# Volume per atom, density and minimum direct gap of crystals that contain oxygen

Below, the volume per atom, density and minimum direct gap of 8 crystals that contain oxygen are shown. These values were obtained from r2SCAN+rVV10 calculations in the unnamed plane-wave code.

```
crystal    structure  volume per atom (Å³)  density (g/cm³)  minimum direct gap (eV)
MgZn3O4         P3m1                  11.7             5.04                     1.64
Pb3O4           Pbam                  16.5             9.87                     1.91
PbBiClO2        Cmcm                  19.3             8.34                     2.48
TaInPb2O6     P4/mmm                  13.7             9.77                     2.73
Ba2TiSnO6       P4mm                  13.4             6.65                     3.51
LiNbO3           R3c                  10.5             4.69                     4.08
Mg3ZnO4         Cmmm                   9.3             4.50                     4.25
Lu2Ge2O7       Fd-3m                  10.7             8.59                     4.53
```

Of all entries, the density of Pb3O4 is highest (9.87 g/cm³). That of Mg3ZnO4 is lowest (4.50 g/cm³). In most cases, a higher density goes with a larger volume per atom. Exceptions may occur.

TaInPb2O6 is an exception. Its density is higher than that of PbBiClO2 (9.77 g/cm³ against 8.34 g/cm³). Yet its volume per atom, 13.7 Å³, is smaller than that of PbBiClO2, 19.3 Å³. The same kind of deviation is also seen when Lu2Ge2O7 is compared with Ba2TiSnO6. A higher density is computed for Lu2Ge2O7 (8.59 g/cm³ against 6.65 g/cm³). Even so, a smaller volume per atom is computed for Lu2Ge2O7 (10.7 Å³) than for Ba2TiSnO6 (13.4 Å³). To obtain the density, the mean atomic mass is divided by the volume per atom. In units of u and Å³, this quotient is multiplied by 1.6605, and the density is then given in g/cm³.